Listed below are 12 crystals that contain tungsten together with their formation energy, shear modulus and Poisson's ratio, as calculated with PBEsol using the unnamed plane-wave code.

| crystal | structure | formation energy (eV/atom) | shear modulus (GPa) | Poisson's ratio |
|---|---|---|---|---|
| AlNi2W | Heusler | -0.16 | 53.76 | 0.39 |
| MgWS4 | P2/c | -0.67 | 17.81 | 0.38 |
| W2N | P-31m | -0.18 | 139.93 | 0.33 |
| Pd4W | I4/m | -0.13 | 95.57 | 0.33 |
| IrW3O8 | Immm | -1.67 | 102.16 | 0.34 |
| WB2 | P6_3/mmc | -0.38 | 232.05 | 0.22 |
| HfNb2WN4 | P-6m2 | -1.12 | 182.41 | 0.27 |
| Ba2CaWO6 | I4/m | -2.90 | 43.73 | 0.34 |
| Ir3Ru3W2 | P-6m2 | -0.28 | 225.33 | 0.25 |
| TaWMoP3 | P-6 | -0.77 | 142.64 | 0.25 |
| Ta3WN4 | P-6m2 | -1.08 | 227.35 | 0.25 |
| TiWO5 | Pmn2_1 | -2.51 | 53.63 | 0.34 |

In general, a higher Poisson's ratio goes with a lower shear modulus, although the trend is not strict. One counterexample is AlNi2W, whose Poisson's ratio of 0.39 is higher than that of Ba2CaWO6 (0.34). Its shear modulus of 53.76 GPa is nevertheless higher than the 43.73 GPa found for Ba2CaWO6.

The 3 crystals that contain oxygen have a mean shear modulus of 66.51 GPa, while the others average 146.32 GPa. The highest shear modulus in the table belongs to WB2 (232.05 GPa), the lowest to MgWS4 (17.81 GPa).